## Values of mean nearest-neighbour distance and density for crystals of space group Cm that contain nitrogen

The following 10 crystals of space group Cm that contain nitrogen are shown with mean nearest-neighbour distance and density. The calculations used PET-MAD-S 1.6 and were run in UPET 0.3.1. The mean atomic mass was not calculated with the other values. It is taken from the formula.

```
crystal,mean nearest-neighbour distance (Å),mean atomic mass (u),density (g/cm³)
AlIn5As2N4,2.164,67,6.202
TiNb5C3N3,2.171,49,7.470
In5BN6,1.954,56,6.700
In3BN4,1.853,51,6.580
AlB3P2N2,1.749,19,3.072
B4PN3,1.626,15,3.274
Zr2NbCN2,2.180,53,6.824
Sc3AlIn3N7,2.194,43,6.272
YAl3N4,1.931,28,3.830
TiGeN2O,1.799,33,3.840
```

Of these crystals, TiNb5C3N3 has the highest density, at 7.470 g/cm³. AlB3P2N2 has the lowest density, at 3.072 g/cm³. In general, the higher the density, the larger the mean nearest-neighbour distance. One exception is TiNb5C3N3 against Sc3AlIn3N7. TiNb5C3N3 has the higher density (7.470 g/cm³ against 6.272 g/cm³), but its mean nearest-neighbour distance is smaller: 2.171 Å against 2.194 Å.